For 18 films that contain barium, the table gives the surface energy and mean nearest-neighbour distance that UPET yields at the PET-MAD-S 1.6 level.

```
crystal            crystal structure    film  surface energy (J/m²)  mean nearest-neighbour distance (Å)
BaSrI2F2(11-20)                 R-3m   6.4 Å                    0.2                                 2.85
BaCl2(001)                      Pnma  14.0 Å                    0.3                                 3.08
BaO2(001)                     I4/mmm  13.8 Å                    0.3                                 1.87
BaMgF4(010)                   Cmc2_1  21.9 Å                    0.4                                 2.07
BaWO4(001)                    I4_1/a   6.5 Å                    0.5                                 1.93
BaMg2(10-10)                P6_3/mmc  17.0 Å                    0.5                                 3.37
Ba3GaN3(0001)                 P6_3/m  14.2 Å                    0.5                                 2.23
BaSrBi(010)                     Imm2   8.0 Å                    0.5                                 3.50
BaSrF4(11-20)                   R-3m   8.6 Å                    0.5                                 2.48
Ba2CdAs2(100)                 Cmc2_1   4.6 Å                    0.6                                 2.83
Ba4P2O(110)                     Cmce   9.7 Å                    0.6                                 2.79
BaN2(010)                       C2/c   8.7 Å                    0.7                                 1.70
Ba2AuPtAs2(11-20)              P-6m2   8.8 Å                    0.7                                 2.72
BaAgAs(11-20)               P6_3/mmc   4.6 Å                    0.7                                 2.79
BaAlSi(11-20)                  P-6m2   4.3 Å                    0.8                                 2.75
BaS2(100)                       Cmmm   8.6 Å                    0.8                                 2.44
Ba2PdO3(100)                    Immm   7.7 Å                    1.1                                 2.18
BaIr2B2(101)                  I4/mmm   7.4 Å                    1.4                                 2.21
```

The mean nearest-neighbour distance does not follow the surface energy in any clear way here.